# Effective electron mass and layer spacing of sheets that contain bromine

This entry collects effective electron mass and layer spacing of 6 sheets that contain bromine. We calculated everything with PBE+D3(BJ), using Quantum ESPRESSO 7.5.

```
crystal,electron mass (mₑ),layer spacing (Å)
ZnCdBr2Cl2,0.35,6.121
ZnCdBr4,0.30,6.285
AuBr,0.76,6.298
CdHgBr4,0.37,6.326
BiBr3,0.47,6.459
In2PBr,0.27,11.101
```

Layer spacing and effective electron mass look unrelated in this set, at least as far as we can tell from the table. Splitting the table: the 3 crystals that contain cadmium average 0.34 mₑ in effective electron mass, the rest 0.50 mₑ.